### Crystals of space group I-4m2 that contain phosphorus: elastic constant C33, volume per atom, bulk modulus and Young's modulus

The table below lists the elastic constant C33, volume per atom, bulk modulus and Young's modulus of 7 crystals of space group I-4m2 that contain phosphorus, which we calculate with PBEsol in VASP 6.6.1.

```
crystal	C33 (GPa)	volume per atom (Å³)	bulk modulus (GPa)	Young's modulus (GPa)
InB2PN2	381	10.659	189	292.44
AlB2SbP2	214	16.481	110	186.33
Ga3As2P	117	21.798	74	115.06
Al3As2P	113	22.073	77	105.43
Ga5SbAs2P2	111	22.669	70	107.52
In5SbP4	83	27.083	60	72.69
In3As2P	83	27.278	59	72.32
```

- InB2PN2 has the highest bulk modulus in the table, 189 GPa, and In3As2P has the lowest, 59 GPa.
- The volume per atom and the bulk modulus largely run against each other: a larger volume per atom usually comes with a lower bulk modulus.
- Compared with Ga3As2P, Al3As2P has a larger volume per atom, 22.073 Å³ against 21.798 Å³, but a bulk modulus that is higher, 77 GPa against 74 GPa.
- Averaged over the 4 crystals that contain arsenic, the bulk modulus is 70 GPa, compared with 120 GPa for the rest.
- The series Al3As2P 77 GPa, Ga3As2P 74 GPa, In3As2P 59 GPa replaces one element by the next one down its group, and the bulk modulus decreases at every step.